**Point defects in crystals that contain oxygen: gap between filled and empty levels, maximum atomic spin moment and maximum shift of a host atom**

The gap between filled and empty levels, maximum atomic spin moment and maximum shift of a host atom in the following table were computed in the unnamed plane-wave code with r2SCAN, for 9 point defects in crystals that contain oxygen.

```
crystal    crystal structure                                             defect  gap between filled and empty levels (eV)  max. spin moment of an atom (μB)  max. shift of a host atom (Å)
Nb2O5                      –  Nb vacancy (5-fold site), sheet, cell of 27 atoms                                       0.2                             0.749                           2.24
ZrTi3O8                   P2                  Ti interstitial, cell of 25 atoms                                       0.1                             0.611                           0.22
YAlO3                    R32                       Al vacancy, cell of 39 atoms                                       0.1                             0.430                           1.12
Cd2SnO4                 Pbam                       Sn vacancy, cell of 27 atoms                                       0.0                             0.840                           0.24
Ga3InO6                   R3                       In vacancy, cell of 39 atoms                                       0.4                             0.618                           0.31
Lu3GaO6                  R-3         Ga vacancy (site 2 of 2), cell of 39 atoms                                       0.0                             0.269                           0.19
Sc2AlGaO6                 R3         Sc vacancy (site 1 of 2), cell of 39 atoms                                       0.3                             0.604                           0.27
InBO3                   R-3c                        B vacancy, cell of 39 atoms                                       0.7                             0.878                           0.05
SnO2                    Pbcn                       Sn vacancy, cell of 47 atoms                                       0.0                             0.784                           0.21
```

- The maximum atomic spin moment does not follow the maximum shift of a host atom in any obvious pattern here.
- For the 3 crystals that contain gallium, the average maximum atomic spin moment is 0.497 μB. For all the others it is 0.715 μB.
- The maximum atomic spin moment ranges from 0.269 μB for the Ga vacancy in Lu3GaO6 to 0.878 μB for the B vacancy in InBO3.